## Summary: density of states near the Fermi level, electron–phonon coupling constant, product of resistivity and mean free path and lattice parameter a of crystals of space group Pm-3m that contain nitrogen

For 9 crystals of space group Pm-3m that contain nitrogen I computed the density of states near the Fermi level, electron–phonon coupling constant, product of resistivity and mean free path and lattice parameter a with PBEsol in the unnamed plane-wave code. The table gives the results.

| crystal | DOS within 0.2 eV of the Fermi level (states/eV per atom) | electron–phonon coupling λ | resistivity × mean free path (×10⁻¹⁶ Ω m²) | a (Å) |
|---|---|---|---|---|
| La3InN | 0.50 | 0.367 | 19.02 | 5.06 |
| InNi3N | 0.36 | 0.323 | 19.93 | 3.82 |
| Sc3InN | 0.46 | 0.162 | 19.87 | 4.42 |
| La3AlN | 0.53 | 0.398 | 17.80 | 5.03 |
| Ca3GeN | 0.74 | 0.422 | 18.67 | 4.76 |
| Sc3AlN | 0.46 | 0.169 | 19.04 | 4.37 |
| La3YN | 1.03 | 0.718 | 11.87 | 5.14 |
| Ti3CdN | 0.82 | 0.424 | 13.04 | 4.13 |
| La3ScN | 1.07 | 0.689 | 10.84 | 5.09 |

The electron–phonon coupling constant and the density of states near the Fermi level tend to go together: a larger electron–phonon coupling constant mostly comes with a higher density of states near the Fermi level. One exception is InNi3N: its electron–phonon coupling constant is larger than that of Sc3InN (0.323 against 0.162), yet its density of states near the Fermi level is lower (0.36 states/eV per atom against 0.46 states/eV per atom).

The largest electron–phonon coupling constant I found is that of La3YN (0.718). The smallest electron–phonon coupling constant is that of Sc3InN (0.162). Averaged over the 4 crystals that contain lanthanum, the electron–phonon coupling constant is 0.543, against 0.300 for the rest.